Comparing band gaps across crystals that contain oxygen

In this section we compare 15 crystals that contain oxygen. With LDA in FLEUR, we calculate their band gaps, which the table lists. The crystal structures come from an earlier relaxation with PBEsol. Unlike the other columns, the mean atomic mass is not a calculated result but follows from the formula.

\begin{tabular}{lrr}
\hline
crystal & band gap (eV) & mean atomic mass (u) \\
\hline
Sr2TaGaO6 (Fm-3m) & 3.925 & 52.19 \\
GdOF (R-3m) & 3.180 & 64.08 \\
AlIn3O6 (R3) & 1.702 & 46.74 \\
SrLaAlO4 (I4mm) & 2.981 & 45.36 \\
NaYO2 (P6\_3/mmc) & 1.901 & 35.97 \\
BaSrNiWO6 (F-43m) & 0.554 & 56.35 \\
BaZr3O6 (R32) & 0.000 & 50.70 \\
LuWO4 (Cmmm) & 0.000 & 70.47 \\
NiAgO2 (P6\_3/mmc) & 0.000 & 49.64 \\
Ba2LaNbO6 (Fm-3m) & 3.049 & 60.25 \\
K2TaNbO6 (P4/mmm) & 1.555 & 44.80 \\
CuAuO (Cmme) & 0.194 & 92.17 \\
MnCoO3 (R-3) & 0.000 & 32.37 \\
Li8PtO6 (R-3) & 2.161 & 23.11 \\
BaSrTi2O6 (R3m) & 2.082 & 41.67 \\
\hline
\end{tabular}

The band gap does not follow the mean atomic mass in any clear way here. With LDA, calculated band gaps usually fall below the measured ones. Whether all of these crystals can be made is a question these calculations do not answer, and some of them exist only on paper.